# Computed work function and mean nearest-neighbour distance of films that contain aluminium

For 19 films that contain aluminium, the work function and mean nearest-neighbour distance given here were computed at the PBEsol level using VASP 6.6.1.

```
crystal,crystal structure,film,work function (eV),mean nearest-neighbour distance (Å)
Al2In3N5(110),–,"8 Å, Al at the surface",5.05,2.1092
Li3AlGa2O6(100),C2/m,4.2 Å,5.02,1.8985
AlFe2B2(100),Cmmm,7.2 Å,4.93,1.9772
Al2NiRu(110),P4/mmm,10.5 Å,4.88,2.4888
Al2NiRh(110),P4/mmm,10.4 Å,4.84,2.4758
AlNiCu2(11-20),R-3m,3.9 Å,4.58,2.4312
Al3Cu2Rh(11-20),–,"8 Å, Rh at the surface",4.58,2.5199
NbAlCoRu(110),P4mm,8.7 Å,4.55,2.5061
Al3GaNi2(100),–,"13 Å, Ga at the surface",4.54,2.4832
Al2Ru2Ge(001),–,"14 Å, Ge at the surface",4.47,2.5394
Al3Ir(11-20),R-3m,5.8 Å,4.43,2.5543
Al4CuRu(100),I422,8.9 Å,4.34,2.5023
AlSb(100),I-4m2,21.7 Å,4.23,2.8094
Ti2Al3Ir(010),–,"12 Å, Ir at the surface",4.21,2.6667
YAl2GaN4(010),C2/m,7.7 Å,4.17,2.0046
Li5Al9Ga6(111),–,"12 Å, Ga at the surface",4.09,2.8074
ZrAlNi(10-10),P-62m,17.7 Å,3.75,2.5384
SrAl4(100),–,"11 Å, Al at the surface",3.73,2.7820
SrAlSi(11-20),P-6m2,4.2 Å,3.46,2.6738
```

Crystals with a larger mean nearest-neighbour distance tend to have a smaller work function, although the trend is not without exceptions. Al3Cu2Rh(11-20) and YAl2GaN4(010) run counter to this tendency. Al3Cu2Rh(11-20) has the larger mean nearest-neighbour distance of the two, 2.5199 Å against 2.0046 Å, but a larger work function, 4.58 eV against 4.17 eV. A further exception is AlSb(100) compared with ZrAlNi(10-10): the mean nearest-neighbour distance of AlSb(100) is larger (2.8094 Å against 2.5384 Å), yet its work function is larger (4.23 eV against 3.75 eV). The mean nearest-neighbour distance is largest for AlSb(100) and smallest for Li3AlGa2O6(100), with values of 2.8094 Å and 1.8985 Å respectively.